# Crystals of four elements, calculated volume per atom, density and effective hole mass

For 9 crystals of four elements, the volume per atom, density and effective hole mass were calculated with PBE using VASP. The results are given below. No calculation is involved in the mean atomic mass, which is determined by the formula.

| crystal | volume per atom (Å³) | density (g/cm³) | mean atomic mass (u) | hole mass (mₑ) |
|---|---|---|---|---|
| Y2Sc3AlN6 (Cm) | 12.220 | 4.798 | 35.31 | 0.508 |
| Al3InAs2P2 (P1) | 23.441 | 3.609 | 50.94 | 0.265 |
| ZrHfS3O (Immm) | 20.513 | 5.152 | 63.65 | 0.382 |
| LuAlBi2O6 (R3) | 16.247 | 7.317 | 71.59 | 1.535 |
| La2SnPbS6 (I4/m) | 26.080 | 5.069 | 79.61 | 0.518 |
| Mg2Cd3Te4Se (R3m) | 34.113 | 4.747 | 97.52 | 0.259 |
| Ge2Sn2Te3S (Cm) | 28.751 | 5.758 | 99.69 | 0.131 |
| RbAgIBr (R3m) | 36.054 | 4.607 | 100.04 | 0.875 |
| Pb4Te2SeS (P3m1) | 40.098 | 6.186 | 149.38 | 0.666 |

Of the crystals listed, Pb4Te2SeS has the largest volume per atom (40.098 Å³) and Y2Sc3AlN6 the smallest volume per atom (12.220 Å³). As a rule, though with exceptions, the crystals with a higher mean atomic mass also have a larger volume per atom.

LuAlBi2O6 and Al3InAs2P2 run against this tendency: LuAlBi2O6 has the higher mean atomic mass (71.59 u against 50.94 u), yet its volume per atom is smaller (16.247 Å³ against 23.441 Å³). The 3 crystals that contain aluminium have a mean volume per atom of 17.303 Å³, the others one of 30.935 Å³.